Calculated values of outward shift of the neighbours, maximum shift of a host atom and density of states near the Fermi level for point defects in crystals that contain aluminium

Using the unnamed code, we computed the outward shift of the neighbours, maximum shift of a host atom and density of states near the Fermi level of 8 point defects in crystals that contain aluminium at the PBEsol level. The results are listed in the table.

| crystal | crystal structure | defect | mean outward shift of neighbours (Å) | max. shift of a host atom (Å) | DOS within 0.4 eV of the Fermi level (states/eV per atom) |
|---|---|---|---|---|---|
| Al4CoNi3 | Im-3m | Al vacancy, cell of 31 atoms | −0.01 | 0.04 | 0.525 |
| AlCuAg | Imm2 | Al-on-Cu antisite, cell of 27 atoms | 0.03 | 0.26 | 0.230 |
| Al3Pt2 | P-3m1 | Al vacancy (11-fold site), −0.8% biaxial strain in the (0001) plane, cell of 44 atoms | −0.04 | 0.17 | 0.229 |
| Ti3Mn8Al | P3m1 | Ti vacancy (next to 1 Al, 12 Mn and 3 Ti), cell of 35 atoms | −0.03 | 0.14 | 1.137 |
| AlMoB | Cmcm | Al-on-B antisite, cell of 30 atoms | 0.15 | 0.18 | 0.221 |
| Al3CoRhRu | Amm2 | Rh vacancy, cell of 23 atoms | −0.03 | 0.08 | 0.414 |
| Sr3NbAl2O9 | P-3m1 | Sr vacancy (site 2 of 2), cell of 44 atoms | 0.06 | 0.09 | 0.451 |
| ZrAl3 | I4/mmm | Zr vacancy, cell of 39 atoms | −0.06 | 0.14 | 0.292 |

The maximum shift of a host atom ranges from 0.04 Å for the Al vacancy in Al4CoNi3 to 0.26 Å for the Al-on-Cu antisite in AlCuAg. The density of states near the Fermi level and the maximum shift of a host atom are inversely correlated: where the density of states near the Fermi level is higher, the maximum shift of a host atom is usually smaller. For the Ti vacancy in Ti3Mn8Al and the Rh vacancy in Al3CoRhRu the trend is reversed: the Ti vacancy in Ti3Mn8Al has the higher density of states near the Fermi level of the two (1.137 states/eV per atom against 0.414 states/eV per atom), while its maximum shift of a host atom is larger (0.14 Å against 0.08 Å). A comparison of the Al-on-Cu antisite in AlCuAg and the Al vacancy in Al3Pt2 reveals a clear difference in maximum shift of a host atom (0.26 Å and 0.17 Å) despite nearly equal values of the density of states near the Fermi level (0.230 states/eV per atom and 0.229 states/eV per atom).